Listed below are 8 point defects in crystals that contain phosphorus together with their maximum gap near the Fermi level and maximum shift of a host atom. The values come from LDA calculations performed in GPAW.

```
crystal  crystal structure                                            defect  max. gap near the Fermi level (eV)  max. shift of a host atom (Å)
NaSnP               P6_3mc                 Sn interstitial, cell of 25 atoms                                0.22                          1.447
NiSi3P4              I-42m                 Li interstitial, cell of 33 atoms                                0.27                          0.108
AlInAsP               Pmm2                 Al interstitial, cell of 33 atoms                                0.31                          0.125
Ga6AsP5               P3m1        Ga vacancy (site 6 of 6), cell of 35 atoms                                0.55                          0.369
ZnSiP2               I-42d               Si-on-Zn antisite, cell of 32 atoms                                0.79                          0.057
Ba2PCl                R-3m                Cl-on-P antisite, cell of 28 atoms                                0.81                          0.114
Al2AsP               P-4m2                 Li interstitial, cell of 65 atoms                                1.08                          0.077
Al6As5P               P3m1  P-on-As antisite (site 4 of 5), cell of 36 atoms                                1.28                          0.064
```

Among the crystals listed, the Sn interstitial in NaSnP has the largest maximum shift of a host atom, at 1.447 Å, while the Si-on-Zn antisite in ZnSiP2 has the smallest, at 0.057 Å. A larger maximum gap near the Fermi level usually goes with a smaller maximum shift of a host atom in this table. The Ga vacancy in Ga6AsP5 and the Li interstitial in NiSi3P4 run counter to this tendency. The Ga vacancy in Ga6AsP5 has the larger maximum gap near the Fermi level of the two, 0.55 eV against 0.27 eV, but a larger maximum shift of a host atom, 0.369 Å against 0.108 Å. A second departure is seen for the Li interstitial in Al2AsP relative to the Si-on-Zn antisite in ZnSiP2: the maximum gap near the Fermi level of the Li interstitial in Al2AsP is larger, 1.08 eV versus 0.79 eV, whereas its maximum shift of a host atom is larger, 0.077 Å versus 0.057 Å.